We calculated the substitution energy, distance to the site's neighbours and change in volume per atom of 9 aluminium-doped crystals that contain tellurium with PET-OMat-S, using UPET. The values are collected below.

```json
[
  {"crystal": "Zn2TeS", "crystal structure": "R3m", "defect": "Al-doped, cell of 28 atoms", "substitution energy (eV)": 0.412, "mean distance to neighbours (Å)": 2.4414, "change in volume (%)": 0.759},
  {"crystal": "Sn2TeS3", "crystal structure": "Ima2", "defect": "Al-doped, cell of 24 atoms", "substitution energy (eV)": -1.008, "mean distance to neighbours (Å)": 2.5957, "change in volume (%)": -3.639},
  {"crystal": "Cd4TeSe3", "crystal structure": "P3m1", "defect": "Al-doped, cell of 32 atoms", "substitution energy (eV)": -0.055, "mean distance to neighbours (Å)": 2.6094, "change in volume (%)": -0.778},
  {"crystal": "Ga2Te5", "crystal structure": "I4/m", "defect": "Al-doped, cell of 56 atoms", "substitution energy (eV)": -0.286, "mean distance to neighbours (Å)": 2.6698, "change in volume (%)": 0.078},
  {"crystal": "Cd5Te4S", "crystal structure": "R3m", "defect": "Al-doped, cell of 30 atoms", "substitution energy (eV)": 0.301, "mean distance to neighbours (Å)": 2.6778, "change in volume (%)": -0.775},
  {"crystal": "ZnCdTe2", "crystal structure": "Cm", "defect": "Al-doped, cell of 32 atoms", "substitution energy (eV)": 0.425, "mean distance to neighbours (Å)": 2.6799, "change in volume (%)": 0.640},
  {"crystal": "MgZn2Hg2Te5", "crystal structure": "I-4m2", "defect": "Al-doped, cell of 50 atoms", "substitution energy (eV)": 0.988, "mean distance to neighbours (Å)": 2.6799, "change in volume (%)": -0.241},
  {"crystal": "HgCdTe2", "crystal structure": "R3m", "defect": "Al-doped, cell of 28 atoms", "substitution energy (eV)": -0.526, "mean distance to neighbours (Å)": 2.6841, "change in volume (%)": -0.954},
  {"crystal": "InTe", "crystal structure": "rock salt", "defect": "Al-doped, cell of 32 atoms", "substitution energy (eV)": 0.266, "mean distance to neighbours (Å)": 2.9517, "change in volume (%)": -0.830}
]
```

Al-doped Zn2TeS has the largest change in volume per atom, at 0.759 %. Al-doped Sn2TeS3 has the smallest, at -3.639 %. The change in volume per atom mostly follows the substitution energy. A crystal whose substitution energy is higher usually also has a larger change in volume per atom.

Compare Al-doped Cd5Te4S and Al-doped Ga2Te5: the substitution energy of Al-doped Cd5Te4S is higher (0.301 eV against -0.286 eV), while its change in volume per atom of -0.775 % is smaller than the 0.078 % of Al-doped Ga2Te5. Al-doped MgZn2Hg2Te5 and Al-doped Zn2TeS also go against the trend: Al-doped MgZn2Hg2Te5 has the higher substitution energy (0.988 eV against 0.412 eV), yet its change in volume per atom is smaller than that of Al-doped Zn2TeS (-0.241 % against 0.759 %). The mean change in volume per atom is 0.386 % for the 3 crystals that contain zinc and -1.150 % for all others. Defect energies are given for neutral defects, with atoms exchanged with the pure elements.